**Defect formation energy and density of states near the Fermi level across a set of point defects in crystals that contain gallium**

The table below lists the defect formation energy and density of states near the Fermi level of 10 point defects in crystals that contain gallium, all calculated with r2SCAN in VASP.

```
crystal     crystal structure                                                       defect  defect formation energy (eV)  DOS within 0.4 eV of the Fermi level (states/eV per atom)
LaMgGa                  P-62m  La-on-Ga antisite (next to 6 La and 3 Mg), cell of 27 atoms                           3.3                                                       0.60
ThGaRh                  P-62m  Th-on-Rh antisite (next to 3 Ga and 6 Th), cell of 27 atoms                           4.7                                                       0.64
AlGaAsN                  P3m1                                  N vacancy, cell of 35 atoms                           1.9                                                       0.19
Ga2AsN                    R3m                                 As vacancy, cell of 27 atoms                           0.6                                                       0.10
Ga3BAs4                  P3m1                                  B vacancy, cell of 31 atoms                           0.7                                                       0.16
Hf4AlGaN2               P-6m2                                 Al vacancy, cell of 31 atoms                           3.2                                                       0.38
Hf3GaC                   Cmcm                          Hf-on-Ga antisite, cell of 30 atoms                           2.8                                                       0.50
Ta4GaSe8                F-43m            Ga-on-Se antisite (3-fold site), cell of 26 atoms                           2.9                                                       0.30
Ga2InSb2As               P3m1           As-on-Ga antisite (next to 4 Sb), cell of 24 atoms                           1.7                                                       0.14
KGa2In2                I4/mmm                           K-on-In antisite, cell of 25 atoms                           1.2                                                       0.30
```

In these crystals, a higher defect formation energy generally goes along with a higher density of states near the Fermi level. Comparing the N vacancy in AlGaAsN with the K-on-In antisite in KGa2In2 shows a departure from the tendency: the N vacancy in AlGaAsN has the higher defect formation energy (1.9 eV versus 1.2 eV) but the lower density of states near the Fermi level (0.19 states/eV per atom versus 0.30 states/eV per atom). Only neutral defects are treated, and their energies are taken relative to the pure elements with which atoms are exchanged.